**Calculated mean nearest-neighbour distance and surface energy for films with (110) faces**

I ran SevenNet-l3i5 calculations in SevenNet 0.13.0 on 7 films with (110) faces, and the table below collects their mean nearest-neighbour distance and surface energy.

```
crystal       crystal structure    film  mean nearest-neighbour distance (Å)  surface energy (J/m²)
FeCo2Ni(110)             P4/mmm   5.2 Å                                 2.40                  2.447
CrAlMo(110)                I4mm   6.6 Å                                 2.54                  1.923
InCuTe2(110)              I-42d   6.7 Å                                 2.59                  0.223
InAs(110)           zinc blende   6.4 Å                                 2.68                  0.438
GdS(110)              rock salt   7.8 Å                                 2.76                  0.981
InSb(110)           zinc blende   9.2 Å                                 2.86                  0.272
Sr(110)                     bcc  13.2 Å                                 3.97                  0.139
```

As a rule, the surface energy is lower where the mean nearest-neighbour distance is larger, with some exceptions. I note an exception in GdS(110) and InCuTe2(110). The mean nearest-neighbour distance is 2.76 Å for GdS(110) and 2.59 Å for InCuTe2(110), and the surface energy is 0.981 J/m² and 0.223 J/m², so the surface energy of GdS(110) is higher. CrAlMo(110) and InCuTe2(110) have nearly the same mean nearest-neighbour distance (2.54 Å and 2.59 Å), but clearly different surface energies: 1.923 J/m² and 0.223 J/m². For mean nearest-neighbour distance, the range runs from 2.40 Å for FeCo2Ni(110) up to 3.97 Å for Sr(110).